Below are the outward shift of the neighbours and maximum shift of a host atom of 11 point defects in crystals that contain carbon, all computed with PET-OMAD-S using UPET 0.3.1.

| crystal | crystal structure | defect | mean outward shift of neighbours (Å) | max. shift of a host atom (Å) |
|---|---|---|---|---|
| W2MoC3 | P-6m2 | W-on-Mo antisite, cell of 24 atoms | -0.004 | 0.01 |
| TiTaC | Imma | C vacancy (next to 2 Ta and 4 Ti), cell of 23 atoms | 0.025 | 0.05 |
| Hf5Al2C3 | R-3m | Al vacancy, cell of 29 atoms | -0.009 | 0.05 |
| TaNbCN | R3m | N vacancy, cell of 27 atoms | -0.013 | 0.05 |
| V2AlC | P6_3/mmc | V vacancy, cell of 31 atoms | -0.014 | 0.06 |
| Hf4Al2CN | P-3m1 | Al vacancy, cell of 31 atoms | -0.010 | 0.06 |
| Ti3CN2 | P-3m1 | N vacancy, cell of 23 atoms | 0.059 | 0.07 |
| Hf2Ti2C3N | R-3m | Hf vacancy, cell of 31 atoms | 0.055 | 0.08 |
| Zr4HfCN4 | R-3m | Zr vacancy (next to 6 N), cell of 29 atoms | 0.097 | 0.12 |
| ZrWC2 | R-3m | C vacancy, cell of 27 atoms | 0.087 | 0.12 |
| TaSi3C4 | Cm | C vacancy (site 3 of 4), cell of 23 atoms | 0.188 | 1.44 |

Of all entries, the C vacancy in TaSi3C4 has the largest outward shift of the neighbours (0.188 Å) and the V vacancy in V2AlC the smallest outward shift of the neighbours (-0.014 Å). Where the outward shift of the neighbours is larger, the maximum shift of a host atom is usually larger too.

The W-on-Mo antisite in W2MoC3 goes against this: its outward shift of the neighbours is larger than that of the V vacancy in V2AlC (-0.004 Å against -0.014 Å), yet its maximum shift of a host atom is smaller (0.01 Å against 0.06 Å). Mean outward shift of the neighbours: -0.011 Å for the 3 crystals that contain aluminium, 0.062 Å for the others.